Listed below are the minimum direct gap and formation energy of 6 crystals that contain oxygen, as obtained from calculations at the r2SCAN+D3(BJ)-ATM level with the unnamed code. The mean atomic mass given in the table is not a calculated quantity. It follows directly from the chemical formula.

```
crystal    structure  mean atomic mass (u)  minimum direct gap (eV)  formation energy (eV/atom)
La2ScInO6     P2_1/c                  53.4                     4.38                     −3.3573
Ba2NbGaO6     P4/mmm                  53.3                     1.50                     −2.9449
LaAlO3          R-3c                  42.8                     4.43                     −3.6656
ScAlO3          R-3c                  24.0                     4.52                     −3.5239
H3Se2C4NO        P-1                  21.7                     0.90                     −0.1004
H3C4S2NO         P-1                  13.2                     1.38                     −0.2046
```

Crystals with a higher formation energy tend to have a smaller minimum direct gap, although the trend is not without exceptions. An exception is ScAlO3. Its formation energy (−3.5239 eV/atom) is higher than that of LaAlO3 (−3.6656 eV/atom), yet its minimum direct gap, 4.52 eV, is larger than the 4.43 eV of LaAlO3. The minimum direct gap ranges from 0.90 eV for H3Se2C4NO to 4.52 eV for ScAlO3. These calculations do not indicate whether each crystal can be produced. Some of the crystals considered exist only on paper.